# Surface energy, ionisation energy, electron affinity and minimum direct gap of films with (110) faces

Here you will find 7 films with (110) faces, each with its surface energy, ionisation energy, electron affinity and minimum direct gap as calculated in SIESTA 5.4.2 at the LDA level.

```
crystal       crystal structure    film  surface energy (J/m²)  ionisation energy (eV)  electron affinity (eV)  minimum direct gap (eV)
GeSnSe2(110)             Cmc2_1   4.2 Å                   0.34                   5.813                     4.3                      1.6
HgSe(110)           zinc blende   8.7 Å                   0.36                   5.477                     4.7                      0.8
CdSe(110)           zinc blende   8.6 Å                   0.46                   5.990                     4.5                      1.5
InCuSe2(110)              I-42d   4.1 Å                   0.50                   5.543                     4.3                      1.3
InAs(110)           zinc blende   6.6 Å                   0.69                   5.050                     4.7                      0.9
CaTe(110)             rock salt   6.7 Å                   0.89                   3.763                     2.9                      0.8
SrSe(110)             rock salt  15.4 Å                   0.97                   3.883                     2.1                      1.8
```

Of all the crystals listed, SrSe(110) comes out with the highest surface energy (0.97 J/m²), while GeSnSe2(110) has the lowest (0.34 J/m²). The ionisation energy mostly falls as the surface energy rises. CdSe(110) does not fit this tendency. Its surface energy is higher than that of GeSnSe2(110) (0.46 J/m² against 0.34 J/m²), yet its ionisation energy is higher (5.990 eV against 5.813 eV).